Using MACE at the MACE-MPA-0 level, we obtained the mean nearest-neighbour distance and density of 15 crystals of space group Pmm2, as listed below. From the formula alone, the mean atomic mass is fixed, so it is not a computed result.

| crystal | mean nearest-neighbour distance (Å) | mean atomic mass (u) | density (g/cm³) |
|---|---|---|---|
| Zr2HfTaNb4W4 | 2.8561 | 137 | 11.992 |
| Zr4Hf3Si | 2.9323 | 116 | 8.966 |
| CdHgSeS | 2.6248 | 106 | 6.146 |
| CuAg5Sn2 | 2.9218 | 105 | 9.361 |
| Ta3Co5Rh2Ru2 | 2.6486 | 104 | 12.827 |
| Ge7Pb | 2.5101 | 89 | 5.843 |
| SiGe7 | 2.4428 | 67 | 4.839 |
| In5BN6 | 1.9732 | 56 | 6.537 |
| Al4Co2RhRu | 2.5028 | 54 | 7.060 |
| Al3InAs2P2 | 2.4369 | 51 | 3.630 |
| AlGaAsP | 2.4102 | 51 | 3.804 |
| ZrNbV2Si4 | 2.5294 | 50 | 5.454 |
| TiAl4Co2Mo | 2.5628 | 46 | 5.436 |
| BaCaNb2O6 | 2.1623 | 46 | 5.539 |
| Ti2SiC | 2.2814 | 34 | 4.214 |

At 2.9323 Å, the mean nearest-neighbour distance of Zr4Hf3Si is the largest in the table. That of In5BN6, 1.9732 Å, is the smallest. Crystals with a larger mean nearest-neighbour distance tend to have a higher mean atomic mass as well. Exceptions do occur. TiAl4Co2Mo has a larger mean nearest-neighbour distance than In5BN6 (2.5628 Å against 1.9732 Å), yet its mean atomic mass is lower (46 u against 56 u).